### Crystals that contain phosphorus: minimum direct gaps

This table collects calculated minimum direct gaps for 7 crystals that contain phosphorus. The calculations were carried out in VASP with r2SCAN+SOC. Prior to the calculations reported here, each structure was relaxed with PBE. The mean atomic mass in the table is not a calculated result, as it follows directly from the chemical formula.

```
crystal    structure  minimum direct gap (eV)  mean atomic mass (u)
AlP         wurtzite                    2.837                 28.98
GaP         wurtzite                    1.620                 50.35
InP      zinc blende                    0.851                 72.90
InP         wurtzite                    0.911                 72.90
NaPSeS           R3m                    1.352                 41.25
Al2SbP         P-4m2                    0.796                 51.67
BP          wurtzite                    2.905                 20.89
```

The minimum direct gap ranges from 0.796 eV for Al2SbP up to 2.905 eV for BP. On the whole, crystals with a higher mean atomic mass have a smaller minimum direct gap, although the pattern is not perfect. InP (wurtzite) goes against this. Its mean atomic mass is higher than that of Al2SbP (72.90 u against 51.67 u), yet its minimum direct gap is larger (0.911 eV against 0.796 eV). In the series BP 2.905 eV, AlP 2.837 eV, GaP 1.620 eV, InP (wurtzite) 0.911 eV, only one element changes, moving down its group, and the minimum direct gap falls at each step.